### Density, lattice parameter a and band gap of crystals of space group P4/mmm that contain iodine

For 10 crystals of space group P4/mmm that contain iodine, the density, lattice parameter a and band gap were calculated with PBE+D3(BJ) using CP2K 2026.2, and the results are given below. The mean atomic mass required no calculation. It was determined from the formula of each crystal.

| crystal | density (g/cm³) | a (Å) | band gap (eV) | mean atomic mass (u) |
|---|---|---|---|---|
| Cs2AgSbI6 | 4.8 | 6.0126 | 0.000 | 125.7 |
| RbSrIBr2 | 3.4 | 5.9010 | 3.736 | 92.0 |
| RbPbIBr2 | 4.4 | 5.8864 | 1.208 | 115.9 |
| Cs6IBrO2 | 4.3 | 5.8712 | 0.190 | 103.6 |
| RbSnIBr2 | 3.9 | 5.7783 | 0.152 | 98.2 |
| RbGeIBr2 | 4.2 | 5.4705 | 0.229 | 89.0 |
| K6IBrO2 | 2.7 | 5.2309 | 0.985 | 47.3 |
| NaLaBiI | 5.9 | 4.5929 | 0.000 | 124.4 |
| Na2IBr | 3.6 | 4.3650 | 3.942 | 63.2 |
| NaLuBiI | 7.4 | 4.3502 | 0.000 | 133.5 |

As a tendency, the density was lower for crystals with a larger band gap. RbPbIBr2 was an exception when compared with RbSnIBr2. Its band gap was larger, 1.208 eV against 0.152 eV, and yet its density was higher, 4.4 g/cm³ against 3.9 g/cm³. For RbGeIBr2 0.229 eV, RbSnIBr2 0.152 eV, RbPbIBr2 1.208 eV, in which one element moved down its group, the band gap did not follow a single direction.

Some of these crystals exist only on paper, and calculations of this kind did not establish whether all of them can be made.